## Crystals that contain selenium and their mean nearest-neighbour distance, elastic constant C11 and elastic constant C12

I ran r2SCAN+D3(BJ) calculations in VASP for 6 crystals that contain selenium. The table gives their mean nearest-neighbour distance, elastic constant C11 and elastic constant C12.

| crystal | mean nearest-neighbour distance (Å) | C11 (GPa) | C12 (GPa) |
|---|---|---|---|
| WSe2 (R3m) | 2.5304 | 203.94 | 43.1 |
| HgCdSe2 (P-4m2) | 2.6502 | 77.55 | 34.8 |
| Mg2SeS (P-4m2) | 2.4753 | 90.91 | 32.2 |
| ZrSe2 (CdI2 type) | 2.6889 | 118.56 | 24.4 |
| HSe (P4_12_12) | 1.4838 | 15.67 | 9.1 |
| SeCO (R3m) | 1.3453 | 11.26 | 4.3 |

For mean nearest-neighbour distance, ZrSe2 is at the top with 2.6889 Å. SeCO is at the bottom with 1.3453 Å. Crystals with a larger mean nearest-neighbour distance mostly have a higher elastic constant C11 as well. It is a tendency, not a strict rule. Against this, HgCdSe2 has a larger mean nearest-neighbour distance than WSe2 (2.6502 Å against 2.5304 Å). Its elastic constant C11, 77.55 GPa, is lower than that of WSe2, 203.94 GPa.